**Formation energy and minimum direct gap in crystals that contain strontium, calculated values**

The table lists the formation energy and minimum direct gap of 14 crystals that contain strontium, calculated with PBEsol in the unnamed plane-wave code.

```
crystal	formation energy (eV/atom)	minimum direct gap (eV)
SrSnS3 (Pnma)	-1.1803	1.0
Sr2NbBiO6 (Pmm2)	-2.4166	2.0
Sr3Bi2O8 (R-3m)	-1.7689	1.2
Sr2MgTeO6 (Fm-3m)	-2.3846	2.6
BaSrO2 (P-3m1)	-2.6451	2.8
SrTi2PbO6 (P4mm)	-2.8140	2.4
SrCaTe2 (P4/mmm)	-1.6821	1.5
Sr6SiSN2 (P4/mmm)	-0.8128	0.2
SrCaSn2O6 (Amm2)	-2.2245	2.3
Ba2SrCaLi4Bi4 (C2/m)	-0.8694	0.5
SrLiP (P-62m)	-0.9894	1.2
Sr2ZrTiO6 (Fm-3m)	-3.2887	2.4
SrSnS2 (P2_1/c)	-1.3611	1.1
Sr2SnO4 (Cmce)	-2.4799	3.2
```

As a rule, the formation energy is lower where the minimum direct gap is larger, with some exceptions. Sr2SnO4 runs against this: its minimum direct gap is larger than that of Sr2ZrTiO6 (3.2 eV against 2.4 eV), yet its formation energy is higher (-2.4799 eV/atom against -3.2887 eV/atom). A mean minimum direct gap of 2.4 eV holds for the 8 crystals that contain oxygen, and one of 0.9 eV for the others.